Values of band gaps for 8 crystals of space group I4/mmm are given below. They were computed with VASP 6.6.1 using rVV10. Crystal structures were relaxed with PBE before these calculations. Mean atomic masses are obtained from the formulas and are independent of the calculations.

```
crystal,band gap (eV),mean atomic mass (u)
Sc3InN4,0.66,38
SiGe2,0.00,58
Sc3BN4,0.00,25
SrNi2As2,0.00,71
Sc3AlN4,0.41,27
SrCaTi4Pb2O12,1.87,46
Sc3GaN4,0.60,33
Sr4Sb2O,0.94,87
```

The values of band gap give no clear indication of mean atomic mass here.